Point defects in crystals that contain titanium: distance to the site's neighbours, substitution energy and density of states near the Fermi level

Below are the distance to the site's neighbours, substitution energy and density of states near the Fermi level of 9 point defects in crystals that contain titanium, all calculated in the unnamed code at the PBEsol level.

```
crystal     crystal structure                             defect  mean distance to neighbours (Å)  substitution energy (eV)  DOS within 0.4 eV of the Fermi level (states/eV per atom)
TiPtTe2Se2                  –  Cl-doped, sheet, cell of 24 atoms                            2.567                    −0.945                                                      0.523
NaTiO2                    R3m         Zr-doped, cell of 28 atoms                            2.108                    −0.026                                                      0.407
Ti2Cu                  I4/mmm         Zr-doped, cell of 27 atoms                            2.877                     0.174                                                      0.769
Ti4NbRu5                 P4/m         Ta-doped, cell of 30 atoms                            2.669                     0.888                                                      0.503
TiSiGe                   F222         Zn-doped, cell of 36 atoms                            2.725                     0.989                                                      0.422
TiPtSi2                    Pm         Au-doped, cell of 32 atoms                            2.727                     1.333                                                      0.586
Ti2CN                    R-3m          S-doped, cell of 28 atoms                            2.309                     2.269                                                      0.332
ZrTi4N5                  I4/m         Mo-doped, cell of 40 atoms                            2.185                     2.948                                                      0.413
Ti4O5                    I4/m          W-doped, cell of 36 atoms                            2.109                     4.558                                                      0.442
```

The largest distance to the site's neighbours belongs to Zr-doped Ti2Cu (2.877 Å), the smallest to Zr-doped NaTiO2 (2.108 Å). Broadly, distance to the site's neighbours and density of states near the Fermi level rise together, so a larger distance to the site's neighbours usually means a higher density of states near the Fermi level. Compare Zn-doped TiSiGe and Cl-doped TiPtTe2Se2: the distance to the site's neighbours is 2.725 Å against 2.567 Å, so larger for Zn-doped TiSiGe, but the density of states near the Fermi level of Zn-doped TiSiGe, 0.422 states/eV per atom, is lower than the 0.523 states/eV per atom of Cl-doped TiPtTe2Se2.

Defects are neutral, and the pure elements serve as the source and sink of atoms.